## Films with (100) faces: minimum direct gap, surface energy and ionisation energy

The table below lists the minimum direct gap, surface energy and ionisation energy of 12 films with (100) faces, which we calculate with HSE06 in the unnamed code.

```
crystal         crystal structure    film  minimum direct gap (eV)  surface energy (J/m²)  ionisation energy (eV)
Mg2InCuS4(100)              I-42m   8.4 Å                    2.448                  1.147                    5.80
Mg2SbN3(100)               Cmc2_1  15.4 Å                    2.744                  1.338                    5.58
Sr2MgSb2(100)              Cmc2_1   7.1 Å                    0.762                  0.794                    4.03
Pb3O4(100)                   Pbam  13.6 Å                    2.614                  0.230                    6.60
SrCu2SiS4(100)              I-42m   6.1 Å                    2.547                  0.337                    5.71
Cd2SiSnP4(100)                I-4   5.8 Å                    1.573                  0.743                    5.04
SrAlGaSe4(100)             P4/nbm  11.5 Å                    3.182                  0.209                    6.65
BiVO4(100)               I4_1/amd  11.0 Å                    3.855                  0.288                    8.18
Ag3AsS4(100)               Pmn2_1  11.6 Å                    2.281                  0.231                    6.37
SrS3(100)                    Aea2  10.1 Å                    2.093                  0.277                    5.07
SrB2C2(100)                I4/mcm  10.8 Å                    2.160                  1.965                    4.81
TeO2(100)              P2_12_12_1   6.4 Å                    3.764                  0.463                    7.24
```

As a rule, where the minimum direct gap is larger, the ionisation energy is higher too. One departure is seen for Mg2SbN3(100), whose minimum direct gap of 2.744 eV is larger than the 2.281 eV of Ag3AsS4(100), while its ionisation energy of 5.58 eV is lower than the 6.37 eV of Ag3AsS4(100). The 3 crystals that contain oxygen have a mean ionisation energy of 7.34 eV, the others one of 5.45 eV. The table places BiVO4(100) at one end of the ionisation energy range, with 8.18 eV, and Sr2MgSb2(100) at the other, with 4.03 eV.